For 11 crystals of space group P3m1 that contain phosphorus I calculated the lattice parameter a, density and minimum direct gap with r2SCAN, using GPAW, and collected the results in the table below. The mean atomic mass isn't a calculated result. It follows directly from the chemical formula.

```
crystal     a (Å)  mean atomic mass (u)  density (g/cm³)  minimum direct gap (eV)
GaIn2P3    4.0736                    65              4.5                    0.935
GaBPN      3.2022                    31              4.4                    0.729
AlGa2As2P  3.9680                    58              4.3                    1.559
Ga2InP3    3.9698                    58              4.3                    1.383
Al2GaSb2P  4.1894                    66              4.2                    0.572
Ga7InP8    3.8966                    53              4.2                    1.287
YGa7P8     3.9069                    52              3.9                    1.492
AlB2AsP2   3.4753                    31              3.4                    1.760
GaAlP2     3.8656                    40              3.2                    2.051
YAlP2      4.1299                    44              2.9                    1.959
Al5BP6     3.7640                    28              2.4                    1.112
```

As a rough rule, crystals with a higher mean atomic mass here also tend to have a larger lattice parameter a, though not in every case. AlGa2As2P and YAlP2 go against the trend. The mean atomic mass is higher for AlGa2As2P (58 u versus 44 u), but the lattice parameter a of AlGa2As2P (3.9680 Å) is smaller than that of YAlP2 (4.1299 Å). The 3 crystals that contain boron have a mean lattice parameter a of 3.4805 Å, and the rest have a mean of 4.0000 Å.